**Results for crystals of space group P3m1 that contain phosphorus: elastic constant C33, mean nearest-neighbour distance and elastic constant C11**

Here we collect 11 crystals of space group P3m1 that contain phosphorus and their elastic constant C33, mean nearest-neighbour distance and elastic constant C11. Every value was calculated with PET-OMat-S, using UPET.

| crystal | C33 (GPa) | mean nearest-neighbour distance (Å) | C11 (GPa) |
|---|---|---|---|
| AlPbP | 85.26 | 2.5231 | 86 |
| Al3Ga3Sb5P | 103.59 | 2.6133 | 88 |
| TiAlInP3 | 111.90 | 2.4291 | 109 |
| In6AsP5 | 114.85 | 2.5904 | 98 |
| Ga5SbP6 | 120.60 | 2.4053 | 90 |
| Al3In3As5P | 120.95 | 2.5067 | 102 |
| AlIn5P6 | 123.47 | 2.5238 | 111 |
| In3BSbP3 | 135.01 | 2.4516 | 54 |
| Al2Ga6AsP7 | 166.71 | 2.3929 | 144 |
| HgSiPN | 207.86 | 2.0004 | 134 |
| CrWPN | 475.25 | 2.2046 | 357 |

On the whole, the elastic constant C33 and the mean nearest-neighbour distance move in opposite directions: a higher elastic constant C33 tends to come with a smaller mean nearest-neighbour distance. The trend breaks for AlIn5P6 and TiAlInP3. AlIn5P6 has an elastic constant C33 of 123.47 GPa and TiAlInP3 one of 111.90 GPa, yet the mean nearest-neighbour distance is 2.5238 Å for AlIn5P6 and 2.4291 Å for TiAlInP3, so larger for AlIn5P6. The mean nearest-neighbour distance ranges from 2.0004 Å for HgSiPN up to 2.6133 Å for Al3Ga3Sb5P.